Below are the Young's modulus and volume per atom of 13 crystals of two elements. They were calculated with rev-vdW-DF2. The program was CP2K. The formula of each crystal gives its mean atomic mass. No calculation is involved in that value.

| crystal | structure | mean atomic mass (u) | Young's modulus (GPa) | volume per atom (Å³) |
|---|---|---|---|---|
| CsSr4 | R-3m | 97 | 13 | 60.2 |
| BaSe3 | Cmcm | 94 | 22 | 34.0 |
| InSe | P6_3/mmc | 97 | 34 | 30.6 |
| InSe | rock salt | 97 | 45 | 25.9 |
| SrTe | rock salt | 108 | 54 | 37.4 |
| LaZn | CsCl type | 102 | 66 | 26.6 |
| GeSn | zinc blende | 96 | 67 | 30.3 |
| SiSn | zinc blende | 73 | 90 | 28.1 |
| RuBi2 | Pnnm | 173 | 135 | 25.2 |
| InN | rock salt | 64 | 241 | 13.1 |
| SnC3 | P-4m2 | 39 | 258 | 10.5 |
| NbP | I4_1md | 62 | 277 | 16.0 |
| GaN | rock salt | 42 | 351 | 9.8 |

No crystal in the table has a Young's modulus above that of GaN, which is 351 GPa. None has a Young's modulus below that of CsSr4, which is 13 GPa. Crystals with a higher Young's modulus mostly have a smaller volume per atom. GeSn and InSe (rock salt) form an exception. GeSn has the higher Young's modulus of the two, with 67 GPa against 45 GPa. Its volume per atom, however, is larger, with 30.3 Å³ against 25.9 Å³. Of the crystals in the table, 3 contain selenium. For these, the Young's modulus averages 34 GPa. For the rest, it averages 155 GPa.